Calculated values of distance to the site's neighbours and change in volume per atom for point defects in crystals that contain zirconium

We calculated the distance to the site's neighbours and change in volume per atom of 9 point defects in crystals that contain zirconium with PET-OMAD-S, using UPET, and collect the results in the table below.

| crystal | crystal structure | defect | mean distance to neighbours (Å) | change in volume (%) |
|---|---|---|---|---|
| Zr2Si | I4/mcm | 6.25% Ta | 3.1469 | -1.185 |
| ZrMoN2 | P-6m2 | 25% Hf | 2.2528 | -0.354 |
| ZrTa2C3 | P-3m1 | 8.33% B | 2.2509 | 0.685 |
| ZrAl3 | I4/mmm | Cd-doped, cell of 36 atoms | 2.9418 | 0.760 |
| ZrHfTaN3 | P3m1 | 16.7% O | 2.3229 | 0.306 |
| Zr | hcp | Ti-doped, cell of 36 atoms | 3.1198 | -0.696 |
| ZrB2 | P6/mmm | Ga-doped, cell of 24 atoms | 2.0032 | 4.328 |
| ZrHfNb2O8 | P-4m2 | 6.25% H | 2.0885 | -1.136 |
| ZrC | P6_3mc | Al-doped, cell of 36 atoms | 2.0794 | -1.285 |

The change in volume per atom and the distance to the site's neighbours vary largely independently of one another in the present data. Of all entries, the distance to the site's neighbours is largest for Zr2Si with 6.25% Ta, at 3.1469 Å, and smallest for Ga-doped ZrB2, at 2.0032 Å.